## Effective electron mass, effective hole mass and formation energy of crystals of space group Imma

The table lists effective electron mass, effective hole mass and formation energy for 11 crystals of space group Imma, calculated with r2SCAN in VASP. The mean atomic mass is not a calculated result but follows from the formula.

```
crystal,mean atomic mass (u),electron mass (mₑ),hole mass (mₑ),formation energy (eV/atom)
ScAlO3,24,1.6,1.312,-3.541
LiMoBiO6,45,1.0,3.496,-1.555
BaLiCuO2,48,0.5,0.963,-1.843
LiBiTeO6,49,0.4,3.162,-1.143
BaHfSn2O7,60,0.3,0.991,-2.566
Al2CdS2O2,37,0.3,0.569,-1.727
AlInO3,38,0.3,1.516,-2.534
ZrSnS4,56,0.3,0.731,-1.085
Cd2AgCCl,76,0.2,1.120,0.184
Pb4Se3S,137,0.2,0.136,-0.694
GeSn3Se4,93,0.1,0.136,-0.329
```

The highest formation energy is found for Cd2AgCCl and the lowest formation energy for ScAlO3, at 0.184 eV/atom and -3.541 eV/atom. Crystals with a higher mean atomic mass mostly have a higher formation energy. Against this tendency, BaHfSn2O7 has a higher mean atomic mass than LiMoBiO6 (60 u against 45 u) and still a lower formation energy (-2.566 eV/atom against -1.555 eV/atom). The 7 crystals that contain oxygen have a mean formation energy of -2.130 eV/atom, the others one of -0.481 eV/atom.